Below are 6 crystals of space group R-3m with their basal-plane lattice thermal conductivity at 300 K and linear thermal expansion coefficient at 300 K. Each value was calculated in UPET with PET-OMAD-S.

| crystal | basal-plane lattice thermal conductivity at 300 K (W/(m K)) | linear thermal expansion at 300 K (×10⁻⁶/K) |
|---|---|---|
| K4HgP2 | 1 | 30.8 |
| K4BeP2 | 1 | 29.5 |
| YTlSe2 | 1 | 22.5 |
| InTlS2 | 1 | 19.3 |
| Al4C3 | 24 | 5.7 |
| LiAlO2 | 26 | 12.6 |

As a rule of thumb, a higher basal-plane lattice thermal conductivity at 300 K comes with a smaller linear thermal expansion coefficient at 300 K in this table. Some crystals do not follow it. LiAlO2 is an exception. Its basal-plane lattice thermal conductivity at 300 K is higher than that of Al4C3 (26 W/(m K) against 24 W/(m K)). Yet its linear thermal expansion coefficient at 300 K is larger: 12.6 ×10⁻⁶/K against 5.7 ×10⁻⁶/K. The linear thermal expansion coefficient at 300 K is largest for K4HgP2 and smallest for Al4C3. The values are 30.8 ×10⁻⁶/K and 5.7 ×10⁻⁶/K.